For 8 crystals of three elements, the maximum zone-centre phonon frequency without LO shift and mean nearest-neighbour distance were calculated with PBE+D3(BJ) using the unnamed code, and the results are collected in the table below.

| crystal | structure | max. phonon at Γ, no LO shift (cm⁻¹) | mean nearest-neighbour distance (Å) |
|---|---|---|---|
| GeSiC2 | P-6m2 | 921.1 | 1.8262 |
| TaBiC2 | P6_3mc | 743.0 | 2.1203 |
| GaAuS2 | P-6m2 | 317.2 | 2.3567 |
| W4SeS7 | P3m1 | 435.1 | 2.4185 |
| WMoSe4 | Pmma | 338.5 | 2.5293 |
| TaSeS | P-6m2 | 386.7 | 2.5315 |
| Nb2Se3S | P-6m2 | 363.1 | 2.5518 |
| WMoTe4 | Pmn2_1 | 270.4 | 2.7381 |

Of the crystals in the table, WMoTe4 has the largest mean nearest-neighbour distance (2.7381 Å) and GeSiC2 the smallest (1.8262 Å). As a general tendency, rather than a rule, the crystals with a higher maximum zone-centre phonon frequency without LO shift are those with a smaller mean nearest-neighbour distance. The tendency does not hold for TaSeS and GaAuS2. The maximum zone-centre phonon frequency without LO shift is 386.7 cm⁻¹ for TaSeS and 317.2 cm⁻¹ for GaAuS2, but the mean nearest-neighbour distance of TaSeS, 2.5315 Å, is larger than the 2.3567 Å of GaAuS2.